The table lists the band gap and effective electron mass of 12 crystals that contain gallium, as calculated with PBEsol in SIESTA. All crystal structures had first been relaxed with PBE before the values were calculated. The column of mean atomic masses is taken from the formulas and does not stem from the calculations.

| crystal | structure | band gap (eV) | electron mass (mₑ) | mean atomic mass (u) |
|---|---|---|---|---|
| GaInO3 | I4/mcm | 0.32 | 0.11 | 46.51 |
| Al2Ga3SbAs4 | Imm2 | 0.40 | 0.04 | 68.46 |
| ScAlGa2Se6 | R3 | 0.66 | 0.13 | 68.52 |
| GaBiO4 | P3_121 | 0.94 | 0.40 | 57.12 |
| GaBiO3 | I4/mcm | 1.18 | 0.24 | 65.34 |
| Al3Ga4InN8 | Cm | 1.77 | 0.19 | 36.67 |
| ScGa5N6 | P3m1 | 1.88 | 0.19 | 39.80 |
| ScGa3O6 | P-3m1 | 2.04 | 0.28 | 35.01 |
| GaSbO4 | P3_121 | 2.09 | 0.41 | 42.58 |
| AlGa2InO6 | R3 | 2.30 | 0.23 | 37.72 |
| ScZnGaO4 | Imma | 2.52 | 0.27 | 34.87 |
| La2AlGaO6 | R-3 | 4.28 | 1.76 | 47.05 |

Crystals with a larger band gap tend to have a larger effective electron mass as well. An exception is formed by AlGa2InO6 and GaBiO4: the band gap of AlGa2InO6 (2.30 eV) is larger than that of GaBiO4 (0.94 eV), yet its effective electron mass (0.23 mₑ) is smaller than that of GaBiO4 (0.40 mₑ).

A further exception is given by ScGa5N6 and GaBiO3. The band gap of ScGa5N6 (1.88 eV) is larger than that of GaBiO3 (1.18 eV), yet the effective electron mass of ScGa5N6 (0.19 mₑ) is smaller than that of GaBiO3 (0.24 mₑ). Of all entries, the effective electron mass is largest for La2AlGaO6 (1.76 mₑ) and smallest for Al2Ga3SbAs4 (0.04 mₑ).

It is usual for band gaps from PBEsol to fall below the measured ones.